### Substitution energy, distance to the site's neighbours and change in volume per atom for a set of strontium-doped crystals that contain oxygen

Here you will find 6 strontium-doped crystals that contain oxygen, each with its substitution energy, distance to the site's neighbours and change in volume per atom. None of these values are measured. They come from PET-OMAD-S calculations run in UPET 0.3.1.

```
crystal   crystal structure                      defect  substitution energy (eV)  mean distance to neighbours (Å)  change in volume (%)
BaZnSO                 Cmcm  Sr-doped, cell of 32 atoms                      0.06                           2.6897                 -1.19
BaTaO3     cubic perovskite  Sr-doped, cell of 40 atoms                      0.05                           2.8474                 -0.51
LaScO3                 Pnma  Sr-doped, cell of 40 atoms                      0.04                           2.6343                 -0.29
LaYAl2O6               Imm2  Sr-doped, cell of 40 atoms                     -0.30                           2.6778                 -0.58
LaAlO3                 R-3c  Sr-doped, cell of 40 atoms                     -0.44                           2.7023                 -0.36
K2NbSbO6               Pmm2  Sr-doped, cell of 40 atoms                     -2.90                           2.7603                  0.91
```

As a rule, the substitution energy is lower where the change in volume per atom is larger. This is a tendency, not a strict law. Sr-doped BaTaO3 and Sr-doped LaYAl2O6 go against this tendency. Sr-doped BaTaO3 has the larger change in volume per atom of the two (-0.51 % against -0.58 %), yet its substitution energy (0.05 eV) is higher than that of Sr-doped LaYAl2O6 (-0.30 eV). Of the crystals listed, Sr-doped K2NbSbO6 has the largest change in volume per atom (0.91 %) and Sr-doped BaZnSO the smallest (-1.19 %). All defects are neutral, and their energies refer to atoms exchanged with the pure elements.